Computed electron–phonon coupling constant, minimum optical phonon frequency and electron mean free path at 300 K of crystals of four elements

This table collects electron–phonon coupling constant, minimum optical phonon frequency and electron mean free path at 300 K for 12 crystals of four elements, each calculated with PBEsol in the unnamed plane-wave code.

| crystal | structure | electron–phonon coupling λ | min. optical phonon at Γ (cm⁻¹) | electron mean free path at 300 K (nm) |
|---|---|---|---|---|
| TiTaNbC3 | I4mm | 0.57 | 166 | 5.7 |
| TaVMoC2 | R3m | 0.89 | 113 | 2.8 |
| TiMoSiC | P6_3mc | 0.42 | 111 | 6.0 |
| HfTaVN3 | P-6 | 0.42 | 131 | 5.5 |
| Nb4Ru2CN | P-3m1 | 1.05 | 48 | 1.8 |
| ZrHf2WN4 | P3m1 | 0.83 | 66 | 3.1 |
| TiCuAgRu | I-4m2 | 0.18 | 140 | 11.3 |
| Ta2MoCN2 | Amm2 | 0.20 | 182 | 16.7 |
| SrMg2AlIn | I4mm | 0.36 | 91 | 9.1 |
| K2ZrRuO6 | Fm-3m | 0.13 | 152 | 13.0 |
| TiTaRuW | F-43m | 0.24 | 160 | 14.1 |
| V3Ga2WC2 | P3m1 | 0.30 | 86 | 6.8 |

The minimum optical phonon frequency is highest for Ta2MoCN2 and lowest for Nb4Ru2CN, at 182 cm⁻¹ and 48 cm⁻¹ respectively. As a rule, the entries with a higher minimum optical phonon frequency are also those with a longer electron mean free path at 300 K. The trend does not hold for TiTaNbC3 and TiCuAgRu. Although the minimum optical phonon frequency of TiTaNbC3 is higher (166 cm⁻¹ versus 140 cm⁻¹), its electron mean free path at 300 K is shorter (5.7 nm versus 11.3 nm). A mean minimum optical phonon frequency of 150 cm⁻¹ holds for the 5 crystals that contain tantalum, against 99 cm⁻¹ for the rest.